Density of states near the Fermi level, distance to the site's neighbours and change in volume per atom of copper-doped crystals

The density of states near the Fermi level, distance to the site's neighbours and change in volume per atom shown here for 10 copper-doped crystals were obtained by calculation, with r2SCAN+SOC as the method and the unnamed code as the program.

```
crystal    crystal structure                      defect  DOS within 0.4 eV of the Fermi level (states/eV per atom)  mean distance to neighbours (Å)  change in volume (%)
AlPt                   P2_13  Cu-doped, cell of 32 atoms                                                       0.12                             2.63                -0.381
AlCo2Si2               P-3m1  Cu-doped, cell of 30 atoms                                                       0.26                             2.51                 1.000
Ag                  P6_3/mmc  Cu-doped, cell of 36 atoms                                                       0.27                             2.85                -0.870
Ba3Al3Ga2           P6_3/mmc  Cu-doped, cell of 32 atoms                                                       0.41                             2.47                -0.376
TaBe2            cubic Laves  Cu-doped, cell of 24 atoms                                                       0.50                             2.71                -2.703
Ta2Si                 I4/mcm  Cu-doped, cell of 24 atoms                                                       0.51                             2.60                -0.085
Nb3Au2                I4/mmm  Cu-doped, cell of 25 atoms                                                       0.62                             2.99                -1.095
Cr3Si                  Pm-3n  Cu-doped, cell of 32 atoms                                                       0.70                             2.62                 0.406
AlRu               CsCl type  Cu-doped, cell of 32 atoms                                                       0.78                             2.56                -0.313
PtMo3                  Pm-3n  Cu-doped, cell of 32 atoms                                                       0.91                             2.73                -0.683
```

No crystal in the table exceeds Cu-doped AlCo2Si2 in change in volume per atom, which reaches 1.000 % there, and none falls below Cu-doped TaBe2, at -2.703 %. On the whole, crystals with a larger change in volume per atom have a smaller distance to the site's neighbours, though there are exceptions. One exception is Cu-doped Cr3Si compared with Cu-doped Ba3Al3Ga2. Although the change in volume per atom of Cu-doped Cr3Si is larger, at 0.406 % against -0.376 %, its distance to the site's neighbours of 2.62 Å is larger than the 2.47 Å of Cu-doped Ba3Al3Ga2. The mean change in volume per atom is 0.440 % for the 3 crystals that contain silicon and -0.917 % for all the others.